### Table of net spin moment per atom, density of states near the Fermi level and degree of spin polarisation near the Fermi level for crystals that contain selenium

This table gives the net spin moment per atom, density of states near the Fermi level and degree of spin polarisation near the Fermi level of 7 crystals that contain selenium. All values were calculated with LAK using VASP. The crystal structures had been relaxed with PBE before these calculations.

| crystal | net moment per atom (μB) | DOS within 0.2 eV of the Fermi level (states/eV per atom) | degree of spin polarisation (%) |
|---|---|---|---|
| BaV2PbSe6 (P-6m2) | 0.20 | 0.425 | 93 |
| NaLiMn2Se4 (Pm) | 1.00 | 0.355 | 100 |
| MnCuSe2 (R-3m) | 1.00 | 0.270 | 99 |
| CrSe (NiAs type) | 2.00 | 0.359 | 96 |
| BaSrCrBiSe6 (F-43m) | 0.31 | 0.717 | 12 |
| CsNi2Se2 (I4/mmm) | 0.59 | 0.606 | 66 |
| Cr3Se4 (C2/m) | 1.43 | 0.244 | 100 |

- The net spin moment per atom ranges from 0.20 μB for BaV2PbSe6 to 2.00 μB for CrSe.
- Looking at the net spin moments per atom and densities of states near the Fermi level together, a larger net spin moment per atom is mostly accompanied by a lower density of states near the Fermi level.
- The tendency does not hold for CrSe and MnCuSe2. The net spin moment per atom of CrSe is larger (2.00 μB, against 1.00 μB for MnCuSe2). Its density of states near the Fermi level is higher (0.359 states/eV per atom, against 0.270 states/eV per atom).
- The mean net spin moment per atom is 1.25 μB among the 3 crystals that contain chromium and 0.70 μB among the others.